For 10 crystals of space group P2/m, the density and volume per atom given below were obtained from r2SCAN calculations performed with VASP. Unlike the other columns, the mean atomic mass is determined by the formula alone and is not a result of the calculations.

```
crystal    mean atomic mass (u)  density (g/cm³)  volume per atom (Å³)
MoSnTe4                   120.8             6.69                30.011
Al5Cd3                     59.0             5.20                18.837
Ta5Nb                     166.3            15.26                18.098
LaScAg2O4                  58.0             5.84                16.468
Zn3Al5                     41.4             4.44                15.460
Ca5CdO6                    34.1             4.11                13.748
Cu7AgO4                    51.4             6.34                13.458
Sc2CuAgO4                  40.7             5.05                13.361
Hf5TaN6                    96.5            14.13                11.339
IrMo3O8                    50.7             7.48                11.242
```

Of all entries, Ta5Nb shows the highest density, 15.26 g/cm³, and Ca5CdO6 the lowest, 4.11 g/cm³. The mean atomic mass tends to be higher where the density is higher, although the trend is not strict. Not all crystals follow this pattern. The density is higher for IrMo3O8 (7.48 g/cm³) than for Al5Cd3 (5.20 g/cm³), whereas the mean atomic mass of IrMo3O8 (50.7 u) is lower than that of Al5Cd3 (59.0 u). The lower density of Al5Cd3 relative to IrMo3O8, despite its heavier atoms, follows from its larger volume per atom: 18.837 Å³ for Al5Cd3 and 11.242 Å³ for IrMo3O8. Density being the ratio of mean atomic mass to volume per atom, no further explanation is needed.